# Crystals that contain silicon: effective hole mass and minimum direct gap

Here we give the effective hole mass and minimum direct gap of 17 crystals that contain silicon. The values come from LDA calculations in CP2K 2026.2. Before these calculations, all structures had been relaxed with PBE. The mean atomic mass needs no calculation. The formula fixes it.

```
crystal     structure  hole mass (mₑ)  mean atomic mass (u)  minimum direct gap (eV)
Si7Ge8Sn           Cm            0.12                  56.0                     0.42
Si7Ge3             Cm            0.17                  41.4                     0.85
Si2Ge              Cm            0.18                  42.9                     0.44
Si4Ge            C2/m            0.19                  37.0                     0.90
Ti2Si3C5          R3m            0.77                  24.0                     1.33
SiGe5N8          R-3m            0.78                  35.9                     1.96
TiSiC2             Cm            0.84                  25.0                     0.95
Mg2SiSnN4         I-4            1.05                  31.4                     2.50
Zn2SiGeN4          Pc            1.10                  35.9                     2.72
Si3SnO8          C2/m            1.43                  27.6                     2.83
Mg2SiGeN4          Pc            1.47                  25.7                     3.52
Si2GeSnO8        Cmm2            1.50                  31.3                     1.89
TiSi3O8          C2/m            1.53                  21.7                     1.55
TiSiO4           Cmmm            1.92                  23.3                     0.89
Si3GeSn2N8         Pm            1.95                  36.2                     1.99
Si2N2O         Cmc2_1            2.12                  20.0                     5.67
MgSiO3           C2/m            2.72                  20.1                     4.61
```

The effective hole mass ranges from 0.12 mₑ for Si7Ge8Sn to 2.72 mₑ for MgSiO3. The mean atomic mass and the effective hole mass tend to move in opposite ways. A higher mean atomic mass usually comes with a smaller effective hole mass.

Ti2Si3C5 and Si3GeSn2N8 are a counterexample. With 36.2 u against 24.0 u, Si3GeSn2N8 has the higher mean atomic mass. But its effective hole mass is larger: 1.95 mₑ, against 0.77 mₑ for Ti2Si3C5. Split the table in two. The 6 crystals that contain oxygen have a mean effective hole mass of 1.87 mₑ. The remaining ones average 0.78 mₑ.